Results for point defects in crystals that contain fluorine: maximum atomic spin moment and maximum gap near the Fermi level

For 8 point defects in crystals that contain fluorine, the maximum atomic spin moment and maximum gap near the Fermi level were calculated with PBE using Quantum ESPRESSO, and the results are given below. The crystal structures had been relaxed with PBEsol before these calculations.

\begin{tabular}{lrrrr}
\hline
crystal & crystal structure & defect & max. spin moment of an atom (μB) & max. gap near the Fermi level (eV) \\
\hline
RbF & rock salt & H interstitial, cell of 33 atoms & 0.74 & 3.152 \\
PbF2 & Pnma & Ga-doped, cell of 24 atoms & 0.16 & 2.422 \\
NaF & rock salt & Pb-doped, cell of 32 atoms & 0.12 & 4.949 \\
AlF3 & ReO3 type & F interstitial, cell of 33 atoms & 0.79 & 7.303 \\
LiNbF6 & R-3 & Li vacancy, cell of 31 atoms & 0.09 & 5.313 \\
KMgF3 & cubic perovskite & K vacancy, cell of 34 atoms & 0.06 & 7.356 \\
BaSr3F8 & C2/m & 16.7\% Sc & 0.54 & 6.622 \\
BaBrF & P4/nmm & 25\% Te & 0.58 & 3.195 \\
\hline
\end{tabular}

No clear relation between maximum atomic spin moment and maximum gap near the Fermi level was seen in this table. The calculated maximum atomic spin moment was largest for the F interstitial in AlF3 (0.79 μB) and smallest for the K vacancy in KMgF3 (0.06 μB).